Bulk modulus and transverse speed of sound of crystals of space group Pmn2_1

For 11 crystals of space group Pmn2_1 I have computed the bulk modulus and transverse speed of sound with r2SCAN, using VASP 6.6.1. The results are collected in the table below.

<table>
<tr><th>crystal</th><th>bulk modulus (GPa)</th><th>transverse speed of sound (km/s)</th></tr>
<tr><td>Cd2TeSe</td><td>45.8</td><td>1.6</td></tr>
<tr><td>In2SbAs</td><td>49.4</td><td>2.1</td></tr>
<tr><td>HgCdSe2</td><td>50.8</td><td>1.5</td></tr>
<tr><td>In2AsP</td><td>62.9</td><td>2.5</td></tr>
<tr><td>AlInAs2</td><td>66.5</td><td>2.8</td></tr>
<tr><td>GaAlAs2</td><td>74.7</td><td>3.2</td></tr>
<tr><td>Ga2AsP</td><td>81.0</td><td>3.3</td></tr>
<tr><td>Al2AsP</td><td>83.6</td><td>4.0</td></tr>
<tr><td>RuSbAs</td><td>143.0</td><td>3.4</td></tr>
<tr><td>ScInN2</td><td>143.3</td><td>3.1</td></tr>
<tr><td>GaBPN</td><td>174.9</td><td>5.4</td></tr>
</table>

The highest transverse speed of sound in the table belongs to GaBPN and the lowest to HgCdSe2. A higher transverse speed of sound goes, in most cases, with a higher bulk modulus.

I note an exception in Ga2AsP and ScInN2. Although Ga2AsP has a higher transverse speed of sound (3.3 km/s) than ScInN2 (3.1 km/s), its bulk modulus of 81.0 GPa is lower than the 143.3 GPa found for ScInN2. Going down the group in the series Al2AsP 4.0 km/s, Ga2AsP 3.3 km/s, In2AsP 2.5 km/s, I find that the transverse speed of sound decreases at every step. The mean transverse speed of sound is 4.0 km/s for the 3 crystals that contain gallium and 2.6 km/s for all the others.